The maximum atomic spin moment and maximum gap near the Fermi level of 14 point defects in crystals that contain oxygen are listed below. They were computed with SIESTA, using LDA. Before these calculations, the structures were relaxed with r2SCAN.

```
crystal,crystal structure,defect,max. spin moment of an atom (μB),max. gap near the Fermi level (eV)
BaWO4,I4_1/a,"Rb-doped, cell of 24 atoms",0.09,4.59
ZrGeO4,I4_1/a,"In-doped, cell of 24 atoms",0.10,3.70
AlGaO3,R32,12.5% Zn,0.11,3.68
ZrO2,P2_1/c,"Bi-doped, cell of 48 atoms",0.18,2.51
ZrHf2GeO8,I-42m,"F interstitial, cell of 25 atoms",0.19,3.84
ZrHfGe2O8,I-4,"F interstitial, cell of 25 atoms",0.25,3.37
Li2SiO3,Cmc2_1,"Al-doped, cell of 36 atoms",0.36,5.06
SrCaTi2O6,I-42m,"Ti vacancy, cell of 39 atoms",0.42,1.96
CaGa2O4,spinel,"Ca vacancy, cell of 27 atoms",0.48,2.20
Y2Si2O7,C2/m,12.5% Ga,0.50,4.48
SiO2,I-42d,6.25% Li,0.59,5.37
Sc2SiGeO7,Cm,4.76% N,0.68,2.78
ScTaO4,P2/c,"Mo-doped, cell of 24 atoms",0.68,2.60
Na4SeSO8,F222,"N-doped, cell of 28 atoms",0.79,2.75
```

For these crystals, the maximum gap near the Fermi level and the maximum atomic spin moment appear unrelated. Among the crystals, 4 contain silicon. Their mean maximum gap near the Fermi level is 4.42 eV, against 3.12 eV for the rest. The maximum gap near the Fermi level ranges from 1.96 eV for the Ti vacancy in SrCaTi2O6 to 5.37 eV for SiO2 with 6.25% Li.